Calculations with PBE, performed in VASP 6.6.1, provide the maximum atomic spin moment and gap between filled and empty levels of the 8 point defects in crystals that contain germanium gathered in the following table.

```
crystal     crystal structure                              defect  max. spin moment of an atom (μB)  gap between filled and empty levels (eV)
GeSnP4O14                  P1                              25% Si                               0.2                                     0.000
Si3Ge2SnN8                 C2        Ge vacancy, cell of 27 atoms                               0.5                                     0.034
Si3GeO8                    C2                             12.5% N                               0.6                                     1.060
HfGeO4                 I4_1/a                            12.5% Al                               0.1                                     0.000
SiGeO4                   Cmmm          Fe-doped, cell of 24 atoms                               1.6                                     0.502
GeSn3O8                  Immm           P-doped, cell of 24 atoms                               0.3                                     0.000
Si2GeN4                    Cc  N-on-Ge antisite, cell of 28 atoms                               0.2                                     0.209
GePbB2O6                  R-3          In-doped, cell of 40 atoms                               0.4                                     0.337
```

Crystals with a larger maximum atomic spin moment tend to have a larger gap between filled and empty levels as well. An example of an exception is provided by P-doped GeSn3O8 and the N-on-Ge antisite in Si2GeN4. The maximum atomic spin moment is larger for P-doped GeSn3O8 (0.3 μB) than for the N-on-Ge antisite in Si2GeN4 (0.2 μB), but the gap between filled and empty levels is smaller for P-doped GeSn3O8, at 0.000 eV against 0.209 eV. If we separate the 3 crystals that contain tin from the rest, their mean gap between filled and empty levels is 0.011 eV, against 0.422 eV for the others.